Calculated density and volume per atom for crystals of space group Pmm2 that contain phosphorus

Table lists 8 crystals of space group Pmm2 that contain phosphorus with density and volume per atom, calculated with MACE-MPA-0 in MACE.

| crystal | density (g/cm³) | volume per atom (Å³) |
|---|---|---|
| Al2In2Bi3P | 6.0 | 32.35 |
| Al3GaAsP3 | 3.1 | 21.36 |
| Al3InAs2P2 | 3.6 | 23.30 |
| MgCoPI | 4.1 | 24.53 |
| Al5GaP6 | 2.6 | 20.73 |
| MgNiPI | 4.0 | 25.10 |
| Ga6AsP5 | 4.2 | 21.31 |
| GaIn3As3P | 5.1 | 27.40 |

Al2In2Bi3P has the largest volume per atom in the table, 32.35 Å³. Al5GaP6 has the smallest, 20.73 Å³. Crystals with a larger volume per atom mostly have a higher density as well. Counterexample: volume per atom of Al3InAs2P2 is larger than that of Ga6AsP5 (23.30 Å³, 21.31 Å³), yet the density of Al3InAs2P2 is lower (3.6 g/cm³, 4.2 g/cm³). The density follows from two quantities, the mean atomic mass in u and the volume per atom in Å³. Their ratio times 1.6605 is the density in g/cm³. Mean volume per atom: 27.68 Å³ for the 3 crystals that contain indium, 22.61 Å³ for the others.